Lattice parameter a and density of crystals of space group P-4m2 that contain phosphorus, a worked exercise

The lattice parameter a and density of 11 crystals of space group P-4m2 that contain phosphorus appear in the table that follows. They come from calculations with PET-OMat-S, carried out in UPET.

| crystal | a (Å) | density (g/cm³) |
|---|---|---|
| Nb4Pt3P8 | 3.628 | 8.52 |
| Nb4Ir3P8 | 3.684 | 8.48 |
| Nb4Pd3P8 | 3.577 | 6.72 |
| Nb4Ni3P8 | 3.491 | 6.24 |
| Ti4Ni3P8 | 3.465 | 5.03 |
| Ga3InP4 | 3.966 | 4.19 |
| AlGaIn2P4 | 4.043 | 3.98 |
| AlGaAsP | 3.976 | 3.79 |
| AlInP2 | 4.044 | 3.61 |
| Al3GaIn2P6 | 3.992 | 3.47 |
| AlSbP2 | 4.006 | 3.47 |

Where only one element changes, moving down its group, the density increases each time: Nb4Ni3P8 6.24 g/cm³, Nb4Pd3P8 6.72 g/cm³, Nb4Pt3P8 8.52 g/cm³. As a general tendency, where the density is higher, the lattice parameter a is smaller. Compare Nb4Pt3P8 with Ti4Ni3P8. The density of Nb4Pt3P8 is higher (8.52 g/cm³ against 5.03 g/cm³), while its lattice parameter a is larger (3.628 Å against 3.465 Å). The 4 crystals that contain niobium have a mean density of 7.49 g/cm³, while the others average 3.93 g/cm³.